This entry records calculated maximum gap near the Fermi level and substitution energy for 11 point defects in crystals that contain sulfur. All values were obtained with PBEsol as implemented in CP2K.

\begin{tabular}{lrrrr}
\hline
crystal & crystal structure & defect & max. gap near the Fermi level (eV) & substitution energy (eV) \\
\hline
K3NaS2O8 & P-3m1 & Rb-doped, cell of 42 atoms & 5.392 & 0.17 \\
Zr2HfSnS2O6 & Fmm2 & Ti-doped, cell of 24 atoms & 1.907 & 1.30 \\
SnS2 & Fd-3m & Br-doped, cell of 24 atoms & 0.889 & -0.40 \\
CdS & wurtzite & Au-doped, cell of 36 atoms & 0.683 & 2.43 \\
Sc2CdS4 & spinel & Cu-doped, cell of 28 atoms & 0.615 & 1.36 \\
SrCu2S2 & I4/mmm & P-doped, cell of 25 atoms & 0.569 & 1.29 \\
Cs2S3 & Cmc2\_1 & P-doped, cell of 30 atoms & 0.545 & 0.20 \\
Mn2SeS & R-3m & P-doped, cell of 28 atoms & 0.466 & 1.04 \\
ZrSn3S8 & R-3m & As-doped, cell of 24 atoms & 0.380 & 1.62 \\
Cu2ZnSnS4 & I-4 & Cr-doped, cell of 32 atoms & 0.251 & -0.28 \\
HfSnS4 & Imma & Al-doped, cell of 24 atoms & 0.238 & -1.18 \\
\hline
\end{tabular}

The table does not suggest any clear connection between the maximum gap near the Fermi level and the substitution energy. The substitution energy ranges from -1.18 eV for Al-doped HfSnS4 to 2.43 eV for Au-doped CdS. Only neutral defects are considered, and the pure elements serve as the reservoir for the atoms exchanged.